Films with (0001) faces: work function, mean nearest-neighbour distance and density of states near the Fermi level

Data: work function, mean nearest-neighbour distance and density of states near the Fermi level of 10 films with (0001) faces, each value calculated in GPAW with PBEsol.

```json
[
  {"crystal": "SbAs(0001)", "crystal structure": "–", "film": "7 Å, As at the surface", "work function (eV)": 5.02, "mean nearest-neighbour distance (Å)": 2.802, "DOS within 0.2 eV of the Fermi level (states/eV per atom)": 0.18},
  {"crystal": "Cu(0001)", "crystal structure": "hcp", "film": "4.1 Å", "work function (eV)": 4.85, "mean nearest-neighbour distance (Å)": 2.514, "DOS within 0.2 eV of the Fermi level (states/eV per atom)": 0.35},
  {"crystal": "AlAg(0001)", "crystal structure": "–", "film": "10 Å, Al at the surface", "work function (eV)": 4.18, "mean nearest-neighbour distance (Å)": 2.805, "DOS within 0.2 eV of the Fermi level (states/eV per atom)": 0.36},
  {"crystal": "Li3Al2(0001)", "crystal structure": "R-3m", "film": "14.0 Å", "work function (eV)": 4.21, "mean nearest-neighbour distance (Å)": 2.689, "DOS within 0.2 eV of the Fermi level (states/eV per atom)": 0.44},
  {"crystal": "CdPb(0001)", "crystal structure": "–", "film": "12 Å, Cd at the surface", "work function (eV)": 3.82, "mean nearest-neighbour distance (Å)": 3.329, "DOS within 0.2 eV of the Fermi level (states/eV per atom)": 0.45},
  {"crystal": "GePb(0001)", "crystal structure": "–", "film": "12 Å, Ge at the surface", "work function (eV)": 4.76, "mean nearest-neighbour distance (Å)": 3.044, "DOS within 0.2 eV of the Fermi level (states/eV per atom)": 0.47},
  {"crystal": "TaNbSi4(0001)", "crystal structure": "–", "film": "9 Å, Nb at the surface", "work function (eV)": 4.09, "mean nearest-neighbour distance (Å)": 2.563, "DOS within 0.2 eV of the Fermi level (states/eV per atom)": 0.73},
  {"crystal": "Mo3Sn(0001)", "crystal structure": "P6_3/mmc", "film": "4.7 Å", "work function (eV)": 4.77, "mean nearest-neighbour distance (Å)": 2.665, "DOS within 0.2 eV of the Fermi level (states/eV per atom)": 0.80},
  {"crystal": "Y(0001)", "crystal structure": "hcp", "film": "8.4 Å", "work function (eV)": 3.38, "mean nearest-neighbour distance (Å)": 3.434, "DOS within 0.2 eV of the Fermi level (states/eV per atom)": 2.20},
  {"crystal": "Pd(0001)", "crystal structure": "P6_3/mmc", "film": "11.3 Å", "work function (eV)": 5.38, "mean nearest-neighbour distance (Å)": 2.736, "DOS within 0.2 eV of the Fermi level (states/eV per atom)": 2.24}
]
```

The highest density of states near the Fermi level belongs to Pd(0001) (2.24 states/eV per atom), the lowest density of states near the Fermi level to SbAs(0001) (0.18 states/eV per atom). No clear connection between the density of states near the Fermi level and the mean nearest-neighbour distance can be seen here. Y(0001) and Pd(0001) have nearly the same density of states near the Fermi level (2.20 states/eV per atom and 2.24 states/eV per atom) but clearly different values of mean nearest-neighbour distance (3.434 Å and 2.736 Å).